Calculated shear modulus and transverse speed of sound of crystals of space group R-3m

For 8 crystals of space group R-3m, the table gives the shear modulus and transverse speed of sound obtained from LDA calculations in Quantum ESPRESSO.

```
crystal  shear modulus (GPa)  transverse speed of sound (km/s)
LiBiF4                  20.8                             1.812
AgBiF4                  24.7                             1.818
Ca2PI                   25.9                             2.674
Ca2PBr                  26.8                             2.899
Ca2PCl                  27.4                             3.239
Al2PN                   57.9                             4.035
Sc2ZrB6                228.8                             6.993
ScZr2B6                241.4                             6.622
```

The highest transverse speed of sound in the table belongs to Sc2ZrB6 (6.993 km/s), the lowest to LiBiF4 (1.812 km/s). Crystals with a higher transverse speed of sound mostly have a higher shear modulus as well.

Compare Sc2ZrB6 and ScZr2B6. Although the transverse speed of sound of Sc2ZrB6 is higher (6.993 km/s against 6.622 km/s), its shear modulus (228.8 GPa) is lower than the 241.4 GPa of ScZr2B6. Down one group of the periodic table, the series Ca2PCl 3.239 km/s, Ca2PBr 2.899 km/s, Ca2PI 2.674 km/s shows a transverse speed of sound that decreases at each step.